**Calculated work function and surface energy of films that contain arsenic**

We calculated the work function and surface energy of 11 films that contain arsenic with PBEsol, running the unnamed code, and the values are set out in the table below.

| crystal | crystal structure | film | work function (eV) | surface energy (J/m²) |
|---|---|---|---|---|
| VCrAs2(010) | Pmc2_1 | 18.5 Å | 3.44 | 2.4 |
| NbSiAs(100) | P4/nmm | 7.0 Å | 4.54 | 2.1 |
| MoAs2(010) | C2/m | 8.2 Å | 4.67 | 1.6 |
| CaFe2As2(100) | I4/mmm | 5.9 Å | 3.86 | 1.6 |
| Co2SbAs(010) | Cm | 11.0 Å | 4.92 | 1.4 |
| La5As4P(100) | Immm | 6.5 Å | 3.34 | 1.3 |
| Sc5As4Se(110) | I4/m | 18.1 Å | 3.90 | 1.3 |
| Ta5As4(110) | I4/m | 6.9 Å | 4.02 | 1.2 |
| Ce2AsN(11-20) | R-3m | 3.8 Å | 2.53 | 1.1 |
| AsP(11-20) | R3m | 16.3 Å | 4.86 | 0.7 |
| LaAs(001) | rock salt | 6.1 Å | 3.64 | 0.6 |

Among the crystals of the table, VCrAs2(010) had the highest surface energy, at 2.4 J/m², and LaAs(001) the lowest, at 0.6 J/m². In this table, knowing the surface energy of a crystal said little about its work function.